# Crystals of space group P3m1 that contain sulfur: bulk modulus, mean nearest-neighbour distance, density and heat capacity at 300 K

The table lists bulk modulus, mean nearest-neighbour distance, density and heat capacity at 300 K for 10 crystals of space group P3m1 that contain sulfur, calculated with PET-OMAD-S in UPET.

```
crystal    bulk modulus (GPa)  mean nearest-neighbour distance (Å)  density (g/cm³)  isobaric heat capacity at 300 K (J/(K·mol of atoms))
ZnBeS2                     85                               2.1551              3.4                                                  20.7
MgCdS2                     57                               2.4679              3.5                                                  22.7
MgCdSeS                    53                               2.5159              4.1                                                  23.1
Mg2HgS3                    57                               2.4605              4.1                                                  22.5
ScCuS2                     92                               2.3198              4.1                                                  23.1
MgCd2TeS2                  49                               2.5564              4.5                                                  23.4
CdZnS2                     66                               2.3726              4.6                                                  23.0
Zn2SeS                     70                               2.3513              4.8                                                  23.2
ZnHgS2                     65                               2.3743              6.2                                                  23.1
LuCuS2                     78                               2.3616              6.7                                                  23.4
```

There is a tendency for the density to be higher in crystals whose heat capacity at 300 K is higher. Compare MgCd2TeS2 with ZnHgS2. With 23.4 J/(K·mol of atoms), MgCd2TeS2 has a higher heat capacity at 300 K than ZnHgS2 (23.1 J/(K·mol of atoms)), and still its density of 4.5 g/cm³ is lower than that of ZnHgS2, which is 6.2 g/cm³.

Likewise, MgCdSeS has a higher heat capacity at 300 K than CdZnS2 (23.1 J/(K·mol of atoms) and 23.0 J/(K·mol of atoms)), but the density of MgCdSeS is lower, at 4.1 g/cm³ for MgCdSeS against 4.6 g/cm³ for CdZnS2. The heat capacity at 300 K hardly differs between CdZnS2 and ZnHgS2, at 23.0 J/(K·mol of atoms) and 23.1 J/(K·mol of atoms), while the density is 4.6 g/cm³ for CdZnS2 and 6.2 g/cm³ for ZnHgS2.